# Results for crystals that contain silicon: band gaps

For 7 crystals that contain silicon, the table lists band gaps. These are calculated values, obtained with PBEsol in GPAW with local orbitals. Bear in mind that the structures were relaxed with a different method, PBE, before these runs. Just to be clear, the mean atomic masses are not computed results but are simply derived from the formulae.

```
crystal,mean atomic mass (u),band gap (eV)
SiO2 (P6_422),20.03,5.705
SnSiO4 (I4_1/amd),35.13,1.624
HfSiGe2O8 (P-1),39.99,1.882
HfSiO4 (I4_1/amd),45.10,5.030
HfSi2C3 (P6_3mc),45.12,0.865
Si3GePb2 (P-6m2),95.21,0.000
HfIrSi2 (Pmn2_1),106.72,0.000
```

HfSiO4 and HfSi2C3 have almost the same mean atomic mass (45.10 u and 45.12 u), but their band gap differs clearly (5.030 eV against 0.865 eV). The table suggests that the band gap tends to be smaller in crystals whose mean atomic mass is higher, at least as a rule. There are exceptions, such as HfSiO4 compared with SnSiO4. The mean atomic mass is higher for HfSiO4, at 45.10 u rather than 35.13 u, and yet the band gap is larger, at 5.030 eV rather than 1.624 eV. If you take the 4 crystals that contain oxygen, their mean band gap comes to 3.560 eV, against 0.288 eV for the remainder.